# Density, density of states near the Fermi level and volume per atom of crystals of space group P-6m2: calculated values

The table lists the density, density of states near the Fermi level and volume per atom of 10 crystals of space group P-6m2, calculated with PBEsol in Quantum ESPRESSO.

<table>
<tr><th>crystal</th><th>density (g/cm³)</th><th>DOS within 0.2 eV of the Fermi level (states/eV per atom)</th><th>volume per atom (Å³)</th></tr>
<tr><td>ScAl2As3</td><td>4.79</td><td>0.24</td><td>18.709</td></tr>
<tr><td>Ru2SiO</td><td>8.74</td><td>0.95</td><td>11.697</td></tr>
<tr><td>Ti4HgPbC2</td><td>8.76</td><td>0.41</td><td>14.761</td></tr>
<tr><td>Ru2GeO</td><td>9.90</td><td>1.04</td><td>12.194</td></tr>
<tr><td>HfTaNb2N4</td><td>11.73</td><td>0.18</td><td>10.637</td></tr>
<tr><td>Li5Mg</td><td>0.79</td><td>0.48</td><td>20.610</td></tr>
<tr><td>Ru3Si2</td><td>8.29</td><td>1.01</td><td>14.400</td></tr>
<tr><td>Ru2CO</td><td>9.55</td><td>0.89</td><td>10.001</td></tr>
<tr><td>Ni2AsBr</td><td>7.17</td><td>0.69</td><td>15.757</td></tr>
<tr><td>CaGa5</td><td>5.28</td><td>0.56</td><td>20.377</td></tr>
</table>

Most crystals with a larger volume per atom show a lower density. One exception is Ti4HgPbC2 against Ru2SiO: Ti4HgPbC2 has the larger volume per atom (14.761 Å³ against 11.697 Å³), yet its density is higher (8.76 g/cm³ against 8.74 g/cm³). For Ru2CO 10.001 Å³, Ru2SiO 11.697 Å³, Ru2GeO 12.194 Å³, where one element moves down its group, each step raises the volume per atom. With a volume per atom of 20.610 Å³ for Li5Mg and 20.377 Å³ for CaGa5, the two are almost equal in volume per atom. Their density, at 0.79 g/cm³ and 5.28 g/cm³, is not.